**Electron affinity and surface energy of films with (001) faces that contain oxygen**

For 18 films with (001) faces that contain oxygen, the electron affinity and surface energy are given in the following table. The values were obtained from calculations with PBE in the unnamed code.

```
crystal	crystal structure	film	electron affinity (eV)	surface energy (J/m²)
ZnSnO3(001)	C2/m	22.9 Å	6.09	0.77
GaInO3(001)	C2/m	11.9 Å	5.97	1.26
Fe2TeO6(001)	P4_2/mnm	9.0 Å	5.45	0.85
ScAl2InO6(001)	P2_1/c	10.3 Å	5.13	0.95
AgReO4(001)	I4_1/a	8.7 Å	5.06	0.16
MgGeO3(001)	C2/m	11.5 Å	4.89	1.21
FeSiO3(001)	C2/c	5.0 Å	4.69	0.84
MoPbO4(001)	I4_1/a	9.2 Å	4.44	0.24
SiO2(001)	rutile	16.2 Å	4.22	2.55
Zr3HfO8(001)	Immm	10.4 Å	4.21	1.01
WPbO4(001)	I4_1/a	12.3 Å	3.97	0.23
HfGeO4(001)	I4_1/a	10.6 Å	3.97	0.89
HfTiO4(001)	P2/c	7.7 Å	3.72	1.03
MgSiO3(001)	C2/m	22.2 Å	3.32	1.44
Mg2ZnO3(001)	Immm	13.6 Å	2.94	1.99
SrMgO2(001)	Pnma	11.4 Å	2.83	1.01
RbBiO2(001)	C2/c	10.1 Å	2.15	0.25
MgO(001)	rock salt	17.0 Å	1.59	0.88
```

In this table, surface energy and electron affinity are not related in any clear way. Clearly different values of electron affinity are obtained for HfGeO4(001) (3.97 eV) and MgO(001) (1.59 eV), even though their surface energy is nearly the same (0.89 J/m² and 0.88 J/m²).